## Calculated heat capacity at 300 K, shear modulus and elastic constant C12 for crystals with the half-Heusler structure

Here we look at 10 crystals with the half-Heusler structure. Their heat capacity at 300 K, shear modulus and elastic constant C12 were calculated with PET-OMAD-S in UPET 0.3.1 and are given in the table.

```
crystal	isobaric heat capacity at 300 K (J/(K·mol of atoms))	shear modulus (GPa)	C12 (GPa)
PtIrSi	22.8	88	142.72
TiNiGe	22.9	83	98.47
NbFeAs	22.9	81	115.89
NbFeBi	23.7	58	90.24
YNiBi	24.5	53	41.68
LuPtSb	24.7	49	68.40
YPtBi	24.7	45	63.10
YPdBi	24.7	41	56.45
MgPdBi	24.8	25	59.96
LiTlGe	24.5	21	31.06
```

The heat capacity at 300 K and the shear modulus mostly move in opposite directions here. Not every pair fits. LuPtSb has a heat capacity at 300 K of 24.7 J/(K·mol of atoms) and LiTlGe one of 24.5 J/(K·mol of atoms), so the heat capacity at 300 K of LuPtSb is higher, but the shear modulus of LuPtSb is higher: 49 GPa, compared with 21 GPa for LiTlGe. The 5 crystals that contain bismuth have a mean heat capacity at 300 K of 24.5 J/(K·mol of atoms), the others one of 23.6 J/(K·mol of atoms).